**Calculated mean nearest-neighbour distance, minimum optical phonon frequency, density and maximum zone-centre phonon frequency without LO shift for crystals that contain indium**

In this exercise we look at 10 crystals that contain indium. Their mean nearest-neighbour distance, minimum optical phonon frequency, density and maximum zone-centre phonon frequency without LO shift were calculated with LDA, using SIESTA, and are listed in the table.

| crystal | structure | mean nearest-neighbour distance (Å) | min. optical phonon at Γ (cm⁻¹) | density (g/cm³) | max. phonon at Γ, no LO shift (cm⁻¹) |
|---|---|---|---|---|---|
| YInAg2 | Heusler | 2.95 | 101 | 8.8 | 174.44 |
| InCuSe2 | P3m1 | 2.43 | 33 | 5.9 | 235.35 |
| GaInP2 | P3m1 | 2.40 | 61 | 4.6 | 361.65 |
| NbInS4 | R-3m | 2.54 | -29 | 4.8 | 379.31 |
| Al2GaInP4 | P3m1 | 2.38 | 53 | 3.5 | 450.01 |
| In2PN | P3m1 | 2.26 | 58 | 5.7 | 493.34 |
| In2CN | R-3m | 2.35 | 115 | 8.2 | 508.71 |
| InBi2BrO4 | P4/mmm | 2.39 | 44 | 8.6 | 548.59 |
| MgIn2O4 | spinel | 2.07 | 79 | 6.0 | 587.93 |
| InGaZnO4 | R3m | 1.97 | 88 | 6.5 | 653.61 |

For the mean nearest-neighbour distance, the extremes are YInAg2 at 2.95 Å and InGaZnO4 at 1.97 Å. In most cases, a crystal with a higher maximum zone-centre phonon frequency without LO shift has a smaller mean nearest-neighbour distance. Against this tendency, InBi2BrO4 has a higher maximum zone-centre phonon frequency without LO shift than In2PN (548.59 cm⁻¹ against 493.34 cm⁻¹) and still a larger mean nearest-neighbour distance (2.39 Å against 2.26 Å). Should the phonon table contain a negative frequency, read it as an imaginary frequency. The structure is then not stable in the form that was computed.